### Calculated elastic constant C11, lattice parameter a and Young's modulus of crystals of space group P4/nmm that contain arsenic

This page collects calculated elastic constant C11, lattice parameter a and Young's modulus for 10 crystals of space group P4/nmm that contain arsenic. The calculations were carried out in MACE 0.3.16 at the MACE-MPA-0 level.

```
crystal    C11 (GPa)  a (Å)  Young's modulus (GPa)
BaMgAsCl       40.39  5.103                  18.26
EuAgPdAs2      95.90  4.453                  48.99
CdCoAs        144.34  4.061                  29.27
EuPdRuAs2     145.81  4.306                 107.26
FeAgAs        167.08  3.906                  79.26
CeAsO         173.44  3.680                 147.75
CrFeAs        184.93  3.582                 138.06
TiVAs         209.02  3.388                 133.30
ThCo2As2      234.27  4.193                 161.77
MoSiAs        247.16  3.478                 215.53
```

A tendency can be seen for the Young's modulus to be higher in crystals whose elastic constant C11 is higher. TiVAs and CeAsO go against this. Although the elastic constant C11 of TiVAs (209.02 GPa) is higher than that of CeAsO (173.44 GPa), a lower Young's modulus is obtained for TiVAs: 133.30 GPa against 147.75 GPa. The highest elastic constant C11 in the table is found for MoSiAs (247.16 GPa), the lowest for BaMgAsCl (40.39 GPa).